Worked example: minimum direct gaps of crystals of space group P3m1

Using VASP 6.6.1 with r2SCAN, minimum direct gaps were computed for 12 crystals of space group P3m1, and these values make up the table below. These values were computed on structures relaxed beforehand with PBEsol. Only the mean atomic mass was obtained without calculation, simply from the formula.

| crystal | mean atomic mass (u) | minimum direct gap (eV) |
|---|---|---|
| YAuS2 | 87.5 | 0.24 |
| CdHgSeS | 106.0 | 0.25 |
| Cd2TeSe | 107.8 | 0.71 |
| B3BiAs2 | 65.2 | 0.89 |
| MgPb2SeS2 | 97.0 | 1.03 |
| ZnCdTe2 | 108.2 | 1.31 |
| Y2Sc3GaN6 | 38.9 | 1.48 |
| Si11Ge | 31.8 | 1.72 |
| Mg6TeSeS4 | 40.1 | 1.79 |
| Mg3TeSeS | 51.9 | 2.04 |
| YScInN3 | 48.5 | 2.46 |
| Si5GeC6 | 23.8 | 3.54 |

Reading down the column, Si5GeC6 has the largest minimum direct gap, 3.54 eV, and YAuS2 the smallest, 0.24 eV. If the rows are compared pairwise, the one with the larger minimum direct gap usually has the lower mean atomic mass. Compare ZnCdTe2 with YAuS2. With 1.31 eV against 0.24 eV, ZnCdTe2 has the larger minimum direct gap, and still its mean atomic mass is higher: 108.2 u against 87.5 u. We find a further exception in Mg3TeSeS and Y2Sc3GaN6. Although Mg3TeSeS has the larger minimum direct gap of the two, 2.04 eV compared with 1.48 eV, its mean atomic mass (51.9 u) is higher than that of Y2Sc3GaN6 (38.9 u). If only the 3 crystals that contain cadmium are taken, the mean minimum direct gap is 0.76 eV. Without them it is 1.69 eV.